Crystals of space group Pbca: lattice parameter a and density

Below are the calculated lattice parameter a and density of 6 crystals of space group Pbca. The calculations used SevenNet-l3i5 as implemented in SevenNet. The mean atomic mass depends only on the formula of a crystal and is therefore not part of the calculated results.

```
crystal	mean atomic mass (u)	a (Å)	density (g/cm³)
TiO2	26.6	5.1890	4.007
NbP2O6	27.9	5.1326	3.410
ZrO2	41.1	5.2518	5.570
NbSb2O6	48.0	5.3174	5.528
HfO2	70.2	5.1705	9.965
CdSb	117.1	6.5856	6.396
```

There is a general tendency for a higher mean atomic mass to go with a higher density. The comparison of NbP2O6 with TiO2 runs against the tendency: the mean atomic mass of NbP2O6 is higher (27.9 u against 26.6 u), whereas its density is lower (3.410 g/cm³ against 4.007 g/cm³). Density equals mean atomic mass over volume per atom. The atoms of NbP2O6 are heavier than those of TiO2, but they also take up more room, 13.6 Å³ compared with 11.0 Å³, and this is what makes NbP2O6 the less dense crystal. The highest density in the table belongs to HfO2 (9.965 g/cm³), the lowest to NbP2O6 (3.410 g/cm³). The series TiO2 4.007 g/cm³, ZrO2 5.570 g/cm³, HfO2 9.965 g/cm³ differs in a single element, taken from successive rows of one group, and its density grows with every step.